### Calculated net spin moment per atom and density of states near the Fermi level of films that contain iron

The net spin moment per atom and density of states near the Fermi level of 9 films that contain iron were calculated with AM05 in SIESTA and are listed below. Structures: relaxed with PBEsol before these calculations.

```
crystal         crystal structure    film  net moment per atom (μB)  DOS within 0.2 eV of the Fermi level (states/eV per atom)
FePt(110)                  P4/mmm   7.6 Å                      1.71                                                       1.13
Fe3Ni2(100)                  C2/m  11.3 Å                      1.80                                                       1.04
Fe2O3(0001)                  R-3c   6.6 Å                      0.93                                                       0.80
FeP(100)                     Pnma  10.2 Å                      0.38                                                       0.78
MnFeTe2(10-10)              P-3m1   7.0 Å                      1.26                                                       0.93
KFe2As2(101)               I4/mmm   7.1 Å                      0.63                                                       0.83
VAlFeCo(110)                F-43m   6.0 Å                      0.05                                                       0.85
FeNi(110)                  P4/mmm   7.0 Å                      1.68                                                       1.06
Fe2Co(010)                   Fmmm   6.0 Å                      2.32                                                       0.89
```

The highest density of states near the Fermi level belongs to FePt(110), at 1.13 states/eV per atom. The lowest belongs to FeP(100), at 0.78 states/eV per atom. Density of states near the Fermi level and net spin moment per atom mostly rise together: a higher density of states near the Fermi level usually means a larger net spin moment per atom. This does not hold for FeNi(110) and Fe2Co(010). The density of states near the Fermi level of FeNi(110), 1.06 states/eV per atom, exceeds the 0.89 states/eV per atom of Fe2Co(010), but the net spin moment per atom of FeNi(110) is smaller: 1.68 μB against 2.32 μB.